## Computed Young's modulus, formation energy and density for a set of crystals of space group Amm2 that contain sulfur

For 11 crystals of space group Amm2 that contain sulfur, the Young's modulus, formation energy and density listed here were obtained from calculations with PET-MAD-S 1.6, carried out in UPET.

```
crystal       Young's modulus (GPa)  formation energy (eV/atom)  density (g/cm³)
CdHg3SeS3                     36.01                       -0.37             6.88
MgHg3S4                       38.34                       -0.58             6.20
GaCuTeS                       64.16                       -0.42             5.30
Cu3SbS4                       59.46                       -0.26             4.89
MgCd2HgS4                     42.71                       -0.89             4.82
Zn4TeS3                       79.11                       -0.85             4.63
Zn3CdSeS3                     69.73                       -0.90             4.62
ZrZn2Cu4GeS8                  67.30                       -0.78             4.36
Be3CdSeS3                     92.83                       -0.93             3.68
Mg3CdSeS3                     51.07                       -1.42             3.09
KNa2S3                        28.39                       -1.06             2.00
```

For the crystals listed, knowledge of the Young's modulus gives little indication of the density. A mean Young's modulus of 39.02 GPa is found for the 3 crystals that contain mercury, and one of 64.01 GPa for all other crystals in the table. At the upper end of the range in Young's modulus stands Be3CdSeS3, with 92.83 GPa. At the lower end stands KNa2S3, with 28.39 GPa.